**Calculated band gap, surface energy, mean nearest-neighbour distance and electron affinity of films that contain tellurium**

For 17 films that contain tellurium, the table gives the band gap, surface energy, mean nearest-neighbour distance and electron affinity, all calculated in GPAW at the PBEsol level.

| crystal | crystal structure | film | band gap (eV) | surface energy (J/m²) | mean nearest-neighbour distance (Å) | electron affinity (eV) |
|---|---|---|---|---|---|---|
| SiTe2(110) | I-42d | 15.5 Å | 0.92 | 0.47 | 2.479 | 4.526 |
| LiGaTe2(11-20) | R3m | 6.5 Å | 1.04 | 0.25 | 2.562 | 4.376 |
| Cd2Pb3Te5(100) | C2/m | 12.8 Å | 0.65 | 0.35 | 2.909 | 4.219 |
| Pb3TeSe2(010) | C2/c | 13.2 Å | 0.53 | 0.35 | 2.912 | 4.142 |
| Sn2TeS(11-20) | R-3m | 8.5 Å | 0.62 | 0.29 | 2.719 | 3.907 |
| LiAuTe4(010) | P2/c | 13.1 Å | 0.48 | 0.28 | 2.684 | 3.734 |
| AgInTe2(11-20) | P3m1 | 4.6 Å | 1.66 | 0.21 | 2.687 | 3.714 |
| Bi2TeO2(101) | I4/mmm | 3.8 Å | 0.95 | 0.43 | 2.305 | 3.691 |
| Pb3Te2Se(110) | I4/mmm | 12.7 Å | 0.89 | 0.20 | 2.977 | 3.685 |
| PbTe(110) | rock salt | 4.6 Å | 1.03 | 0.26 | 3.006 | 3.656 |
| MgCdTe2(11-20) | P3m1 | 9.2 Å | 2.07 | 0.29 | 2.746 | 3.595 |
| Bi4Te3S3(010) | Cm | 4.2 Å | 1.37 | 0.29 | 2.658 | 3.510 |
| ZnCdTe2(110) | I-42d | 4.4 Å | 2.18 | 0.26 | 2.606 | 3.218 |
| CsInTe3(010) | P2_1/c | 13.3 Å | 1.21 | 0.10 | 2.988 | 3.045 |
| Zn5Te4Se(100) | Imm2 | 4.2 Å | 2.42 | 0.29 | 2.484 | 3.026 |
| MgTe(10-10) | wurtzite | 4.0 Å | 2.88 | 0.30 | 2.720 | 2.970 |
| Y2TeO6(10-11) | R-3 | 4.9 Å | 2.88 | 0.76 | 1.967 | 2.925 |

The electron affinity hardly tells PbTe(110) and MgCdTe2(11-20) apart (3.656 eV against 3.595 eV). The band gap does, with 1.03 eV against 2.07 eV. In most cases, the crystals with a larger electron affinity show a smaller band gap. SiTe2(110) doesn't follow this tendency: its electron affinity is larger than that of LiAuTe4(010) (4.526 eV against 3.734 eV), yet its band gap is larger (0.92 eV against 0.48 eV). The mean band gap is 0.78 eV across the 4 crystals that contain lead, compared with 1.59 eV across the others.